Poisson's ratio and Debye temperature of crystals that contain niobium

For 10 crystals that contain niobium, the table gives the Poisson's ratio and Debye temperature that r2SCAN+rVV10 calculations in VASP yield. Unlike the other columns, the mean atomic mass comes from the formula alone, not from the calculations.

| crystal | structure | Poisson's ratio | elastic Debye temperature (K) | mean atomic mass (u) |
|---|---|---|---|---|
| Nb3Au | Pm-3n | 0.3449 | 319.2 | 118.9 |
| Nb6AuPt | Pm-3 | 0.3229 | 353.5 | 118.7 |
| Nb3Pt | Pm-3n | 0.3209 | 364.2 | 118.4 |
| NbFeSb | half-Heusler | 0.2860 | 415.0 | 90.2 |
| NbIr3 | Cu3Au type | 0.2361 | 462.0 | 167.4 |
| NbRu3 | Cu3Au type | 0.2961 | 477.8 | 99.0 |
| Hf3NbO8 | Pm-3m | 0.3131 | 530.9 | 63.0 |
| RbNbO3 | cubic perovskite | 0.2276 | 666.6 | 45.3 |
| NbO | Pm-3m | 0.2466 | 671.7 | 54.5 |
| NbB2 | P6/mmm | 0.2222 | 857.3 | 38.2 |

Of all entries, NbB2 has the highest Debye temperature, at 857.3 K, and Nb3Au the lowest Debye temperature, at 319.2 K. As a rule, the mean atomic mass is lower where the Debye temperature is higher. The tendency does not hold for NbIr3 and Nb6AuPt. Although NbIr3 has a higher Debye temperature (462.0 K against 353.5 K), its mean atomic mass is higher than that of Nb6AuPt (167.4 u against 118.7 u). Splitting the table, we find a mean Debye temperature of 623.1 K for the 3 crystals that contain oxygen and of 464.1 K for all others.